The table below collects the surface energy, ionisation energy, mean nearest-neighbour distance and electron affinity of 14 films with (001) faces, all of them calculated with PBEsol in VASP 6.6.1.

| crystal | crystal structure | film | surface energy (J/m²) | ionisation energy (eV) | mean nearest-neighbour distance (Å) | electron affinity (eV) |
|---|---|---|---|---|---|---|
| BiPO4(001) | Cmcm | 10.8 Å | 0.377 | 7.292 | 1.676 | 3.421 |
| GeO2(001) | rutile | 8.7 Å | 2.142 | 7.035 | 1.821 | 6.435 |
| MnWO4(001) | P2/c | 10.0 Å | 1.112 | 5.326 | 1.862 | 4.450 |
| Li2PtF6(001) | P4_2/mnm | 4.6 Å | 0.335 | 6.711 | 1.923 | 4.364 |
| GeSnO4(001) | P-42_1m | 18.3 Å | 2.350 | 5.833 | 1.933 | 5.739 |
| Sr2TiO4(001) | I4/mmm | 12.5 Å | 0.716 | 4.114 | 2.121 | 2.110 |
| ScInN2(001) | I4_1/amd | 9.1 Å | 1.097 | 3.881 | 2.211 | 3.656 |
| ZnP2(001) | P4_32_12 | 4.6 Å | 0.609 | 5.055 | 2.215 | 3.556 |
| BaCeO3(001) | Pnma | 6.2 Å | 0.863 | 4.839 | 2.229 | 2.760 |
| Co2SbAsSe2(001) | P2_1 | 11.6 Å | 1.058 | 4.800 | 2.335 | 4.628 |
| PdPtAs4(001) | P2_1/c | 6.0 Å | 1.001 | 5.015 | 2.408 | 4.753 |
| AlAs(001) | Pa-3 | 7.0 Å | 0.475 | 5.603 | 2.423 | 4.004 |
| PbS(001) | rock salt | 11.8 Å | 0.226 | 4.439 | 2.728 | 3.279 |
| SrCaSi(001) | Pnma | 4.5 Å | 0.543 | 2.109 | 2.944 | 1.996 |

Of the crystals listed, SrCaSi(001) has the largest mean nearest-neighbour distance, 2.944 Å, and BiPO4(001) the smallest, at 1.676 Å. The ionisation energy and the mean nearest-neighbour distance tend to run in opposite directions: where the ionisation energy is higher, the mean nearest-neighbour distance is mostly smaller. The tendency does not hold everywhere. Compared with Sr2TiO4(001), AlAs(001) has the higher ionisation energy (5.603 eV against 4.114 eV) but a mean nearest-neighbour distance that is larger, 2.423 Å against 2.121 Å.